## Boron-doped crystals and their maximum gap near the Fermi level and distance to the site's neighbours

Here we compare 18 boron-doped crystals. For each, the table gives the maximum gap near the Fermi level and distance to the site's neighbours. These were calculated with r2SCAN+rVV10, using the unnamed code.

```
crystal	crystal structure	defect	max. gap near the Fermi level (eV)	mean distance to neighbours (Å)
CuCSN	R3m	B-doped, cell of 52 atoms	2.235	1.261
BaO2	I4/mmm	B-doped, cell of 24 atoms	2.152	1.293
Y2CN2O2	P6_3/mmc	B-doped, cell of 42 atoms	3.937	1.329
Y2Si2O7	P2_1/m	B-doped, cell of 44 atoms	4.844	1.474
Mg2SiO4	P-3m1	B-doped, cell of 42 atoms	5.110	1.494
InGaZnO4	R3m	B-doped, cell of 28 atoms	1.700	1.526
GaN	zinc blende	B-doped, cell of 32 atoms	2.343	1.651
ZnS	wurtzite	B-doped, cell of 36 atoms	2.658	2.000
AlWO4	C2/m	B-doped, cell of 36 atoms	0.606	2.033
GaP	wurtzite	B-doped, cell of 36 atoms	1.549	2.062
InP	zinc blende	B-doped, cell of 32 atoms	1.081	2.064
Si2Ge	P3m1	B-doped, cell of 54 atoms	0.707	2.087
In2Ge2O7	Fd-3m	B-doped, cell of 44 atoms	1.292	2.104
ZnSe	wurtzite	B-doped, cell of 36 atoms	1.807	2.153
Si2Ge3Sn	Cm	B-doped, cell of 36 atoms	0.344	2.174
InSe	P-6m2	B-doped, cell of 32 atoms	0.520	2.273
GaSb	zinc blende	B-doped, cell of 32 atoms	0.537	2.345
SnS2	P6_3mc	B-doped, cell of 24 atoms	0.489	2.707
```

A larger distance to the site's neighbours usually means a smaller maximum gap near the Fermi level in this table. The link is a tendency, not an exact one. B-doped ZnSe and B-doped AlWO4 do not fit the tendency. B-doped ZnSe has a larger distance to the site's neighbours (2.153 Å, against 2.033 Å for B-doped AlWO4). Its maximum gap near the Fermi level is larger all the same (1.807 eV, against 0.606 eV).

The 3 crystals that contain nitrogen have a mean distance to the site's neighbours of 1.414 Å. The others have a mean of 1.986 Å. For B-doped ZnS and B-doped AlWO4, the distance to the site's neighbours nearly matches, at 2.000 Å and 2.033 Å. The maximum gap near the Fermi level clearly does not, at 2.658 eV and 0.606 eV.